Calculations with PBEsol in Quantum ESPRESSO 7.5 give the electronic permittivity and lattice parameter a of 6 crystals of space group P3m1 that contain fluorine, collected in the table. The column of mean atomic mass is derived from the formula alone.

```
crystal   mean atomic mass (u)  electronic relative permittivity  a (Å)
CsTiTlF6                    55                               2.7  6.019
CsHfTlF6                    70                               2.6  6.226
CsRbZrF6                    47                               2.3  6.247
CsKHfF6                     52                               2.2  6.180
CsKSnF6                     45                               2.2  6.126
CsKGeF6                     40                               2.1  5.869
```

- At the extremes of electronic permittivity lie CsTiTlF6, with 2.7, and CsKGeF6, with 2.1.
- Crystals with a higher mean atomic mass tend to have a higher electronic permittivity as well.
- CsHfTlF6 departs from this trend: its mean atomic mass of 70 u exceeds the 55 u of CsTiTlF6, yet its electronic permittivity of 2.6 is lower than the 2.7 of CsTiTlF6.

Some of the crystals considered here are hypothetical, and calculations of this type cannot show whether they can be prepared.